The table below lists the distance to the site's neighbours and change in volume per atom of 8 point defects in crystals that contain silicon, all calculated with SevenNet-0 in SevenNet.

```
crystal	crystal structure	defect	mean distance to neighbours (Å)	change in volume (%)
LaPt2Si2	P4/nmm	12.5% Pd	2.5403	0.04
Si3N4	P6_3/m	O-doped, cell of 28 atoms	1.8241	0.43
Si	Ia-3	6.25% As	2.4558	1.86
YNbSi2O8	I-4	N-doped, cell of 24 atoms	1.7843	1.26
Si7C5	P3m1	20% H	1.1006	7.25
SiGe2PbO8	C2	12.5% N	1.8707	1.25
SiO2	C2	12.5% Al	1.7516	3.55
Si3GeO8	C2/m	4.17% N	1.8595	0.53
```

Most of the time, the crystals whose change in volume per atom is larger are the ones whose distance to the site's neighbours is smaller. One case that goes against this is Si with 6.25% As compared with O-doped Si3N4. With a change in volume per atom of 1.86 % against 0.43 %, Si with 6.25% As has the larger change in volume per atom, but its distance to the site's neighbours of 2.4558 Å is larger than the 1.8241 Å of O-doped Si3N4. LaPt2Si2 with 12.5% Pd comes out with the largest distance to the site's neighbours in the table, 2.5403 Å, while Si7C5 with 20% H has the smallest, 1.1006 Å.